**Films with (11-20) faces and their calculated band gap, electron affinity and ionisation energy**

For 11 films with (11-20) faces, the table gives the band gap, electron affinity and ionisation energy as obtained from HSEsol calculations carried out with VASP. These calculations start from structures relaxed with PBEsol, not with the method used for the properties themselves.

| crystal | crystal structure | film | band gap (eV) | electron affinity (eV) | ionisation energy (eV) |
|---|---|---|---|---|---|
| Ga2In2AsPN2(11-20) | – | 7 Å, P at the surface | 0.38 | 4.6 | 5.0 |
| Si5Sn(11-20) | P3m1 | 7.9 Å, H-capped | 1.74 | 3.4 | 5.1 |
| Al4C3(11-20) | R-3m | 8.3 Å | 1.66 | 3.6 | 5.3 |
| In4AsP3(11-20) | – | 10 Å, As at the surface | 1.51 | 4.0 | 5.5 |
| Ga2AsP(11-20) | R3m | 7.8 Å | 1.68 | 3.9 | 5.6 |
| In3As2P(11-20) | P3m1 | 4.3 Å | 2.21 | 3.4 | 5.6 |
| Ga3SbAsP(11-20) | P3m1 | 4.1 Å | 2.09 | 3.6 | 5.7 |
| Cd2HgTe2Se(11-20) | P3m1 | 4.5 Å | 2.43 | 3.4 | 5.9 |
| Sc2AlCu3O6(11-20) | – | 10 Å, Al at the surface | 3.59 | 2.5 | 6.1 |
| Al2PN(11-20) | P3m1 | 3.5 Å | 3.56 | 2.9 | 6.4 |
| ScZnAlO4(11-20) | R3m | 4.9 Å | 4.04 | 3.0 | 7.0 |

There is a general tendency in the table for the electron affinity to be smaller when the band gap is larger. Ga2AsP(11-20) and Al4C3(11-20) show that the rule can fail. The band gap is larger for Ga2AsP(11-20) (1.68 eV) than for Al4C3(11-20) (1.66 eV), whereas the electron affinity is larger for Ga2AsP(11-20) (3.9 eV) than for Al4C3(11-20) (3.6 eV).

If we separate the 4 crystals that contain aluminium from the others, their mean band gap is 3.21 eV against 1.72 eV. The largest band gap in the table belongs to ScZnAlO4(11-20) (4.04 eV), the smallest to Ga2In2AsPN2(11-20) (0.38 eV).